### Calculated densities for crystals of space group C2 that contain germanium

Calculations with PBEsol in VASP gave the densities of the 9 crystals of space group C2 that contain germanium listed here. Mean atomic masses were taken from the formulas and did not come from the calculations.

| crystal | density (g/cm³) | mean atomic mass (u) |
|---|---|---|
| Si3GeO8 | 2.7 | 23.7 |
| TiGe4SnO12 | 4.5 | 36.1 |
| Mg3BeGe4P8 | 3.1 | 38.8 |
| CdGe2SnO7 | 5.7 | 44.4 |
| Zr2Ti2Si5Ge3 | 5.6 | 53.0 |
| Ba4Si5Ge3 | 4.9 | 75.6 |
| Sc2GeTe2Se2 | 5.3 | 82.2 |
| W2MoSi3Ge3 | 10.0 | 85.1 |
| Ge7Sn5 | 6.3 | 91.8 |

At 10.0 g/cm³, W2MoSi3Ge3 showed the highest density of the table. Si3GeO8 showed the lowest density, at 2.7 g/cm³. Crystals with a higher mean atomic mass mostly had a higher density as well.

Ba4Si5Ge3 was an exception when compared with CdGe2SnO7. Its mean atomic mass was higher, 75.6 u against 44.4 u, and yet its density was lower, 4.9 g/cm³ against 5.7 g/cm³. Its volume per atom of 25.8 Å³, against 13.0 Å³ for CdGe2SnO7, made Ba4Si5Ge3 the less dense crystal even though its atoms were heavier.